# Calculated volume per atom and lattice parameter c of crystals of the CdI2 type

The volume per atom and lattice parameter c below were calculated for 8 crystals of the CdI2 type with EAM, using LAMMPS 22 Jul 2025.

```
crystal,volume per atom (Å³),c (Å)
Al2Pb,22.7,7.280
Pd2Pt,14.7,6.782
Co2Pd,12.6,6.338
Co2Pt,12.4,6.278
FeCo2,11.2,6.163
Co2Ni,11.1,6.129
TaMo2,16.3,2.758
AgW2,17.0,2.744
```

The volume per atom is largest for Al2Pb, at 22.7 Å³, and smallest for Co2Ni, at 11.1 Å³. In this table, lattice parameter c and volume per atom show no clear relation.